## Computed Debye temperature, formation energy and volume per atom for crystals of 5 elements

Below are 18 crystals of 5 elements with their Debye temperature, formation energy and volume per atom. The values come from calculations with PET-MAD-S 1.6, run in UPET.

| crystal | elastic Debye temperature (K) | formation energy (eV/atom) | volume per atom (Å³) |
|---|---|---|---|
| YSc2AlGaN5 (Cm) | 665 | -1.5077 | 11.173 |
| Ba2Cd2BiAsF2 (P2_1/m) | 200 | -2.0312 | 25.137 |
| Al3In3Sb2AsP3 (Amm2) | 298 | -0.3969 | 25.928 |
| AlGa2Cd3Sb3Te3 (Cm) | 203 | -0.3800 | 32.031 |
| MgZnHg6Se2S6 (Cm) | 170 | -0.4832 | 25.691 |
| ZnBeGeSnP4 (Aem2) | 414 | -0.2510 | 20.081 |
| Cu2HgSiSeS3 (Cm) | 271 | -0.4729 | 19.997 |
| HfSiGe3SnN8 (Pm) | 403 | -0.4571 | 13.333 |
| Cs2LaYZn2Te6 (C2/m) | 146 | -1.3738 | 37.991 |
| Na2LiSc3N3Cl3 (Cm) | 510 | -1.8217 | 15.485 |
| Ag3TeC3S2N3 (Cm) | 135 | 0.2423 | 24.965 |
| ZnCd2HgTe2Se2 (Pc) | 175 | -0.5744 | 30.365 |
| ZrHf3SiCN2 (P1) | 428 | -1.2633 | 14.139 |
| TiWMoSnS8 (P-1) | 301 | -0.8208 | 20.505 |
| Y3ScIn4B4N12 (P3m1) | 434 | -0.5643 | 12.473 |
| Al5Ga2InSb2As6 (Pm) | 314 | -0.4386 | 25.060 |
| Ga2InSb3As2P4 (P1) | 253 | -0.0007 | 24.757 |
| MgZn2CdSe2S2 (Cmm2) | 272 | -1.0443 | 23.302 |

YSc2AlGaN5 has the highest Debye temperature in the table, 665 K. Ag3TeC3S2N3 has the lowest Debye temperature, 135 K. In general, the larger the volume per atom, the lower the Debye temperature.

Compare AlGa2Cd3Sb3Te3 and Ag3TeC3S2N3. The volume per atom is larger for AlGa2Cd3Sb3Te3 (32.031 Å³) than for Ag3TeC3S2N3 (24.965 Å³). The Debye temperature is higher for AlGa2Cd3Sb3Te3 (203 K) than for Ag3TeC3S2N3 (135 K). Crystals that contain scandium, 3 of them, have a mean Debye temperature of 536 K. The remaining ones have a mean of 266 K.